The table collects calculated band gap and volume per atom for 14 crystals of space group C2. The method was PBE+D3(BJ), and the program VASP 6.6.1.

```json
[
  {"crystal": "Se2S", "band gap (eV)": 0.97, "volume per atom (Å³)": 23.889},
  {"crystal": "AuSbP2Se6", "band gap (eV)": 0.81, "volume per atom (Å³)": 24.753},
  {"crystal": "SiPbI6", "band gap (eV)": 0.56, "volume per atom (Å³)": 39.167},
  {"crystal": "InPTe2S2", "band gap (eV)": 0.22, "volume per atom (Å³)": 29.292},
  {"crystal": "InB5Sb3N3", "band gap (eV)": 0.44, "volume per atom (Å³)": 18.646},
  {"crystal": "TaNbCl8", "band gap (eV)": 1.01, "volume per atom (Å³)": 24.460},
  {"crystal": "TiNbI8", "band gap (eV)": 0.00, "volume per atom (Å³)": 36.059},
  {"crystal": "AlPTe2S2", "band gap (eV)": 0.48, "volume per atom (Å³)": 28.454},
  {"crystal": "HfTiI8", "band gap (eV)": 1.00, "volume per atom (Å³)": 37.552},
  {"crystal": "AlB5Sb3N3", "band gap (eV)": 0.47, "volume per atom (Å³)": 18.319},
  {"crystal": "GaB5Sb3N3", "band gap (eV)": 0.42, "volume per atom (Å³)": 18.238},
  {"crystal": "LiInP2O6", "band gap (eV)": 1.93, "volume per atom (Å³)": 11.895},
  {"crystal": "TaAgP2Se6", "band gap (eV)": 0.00, "volume per atom (Å³)": 23.183},
  {"crystal": "GeSnSe4", "band gap (eV)": 0.00, "volume per atom (Å³)": 23.789}
]
```

In the series AlB5Sb3N3 0.47 eV, GaB5Sb3N3 0.42 eV, InB5Sb3N3 0.44 eV, only one element changes, moving down its group, but the band gap neither rises nor falls all the way. In this table, volume per atom and band gap show no clear relation to each other. Although Se2S and GeSnSe4 are almost alike in volume per atom (23.889 Å³ against 23.789 Å³), they are clearly apart in band gap, with 0.97 eV and 0.00 eV.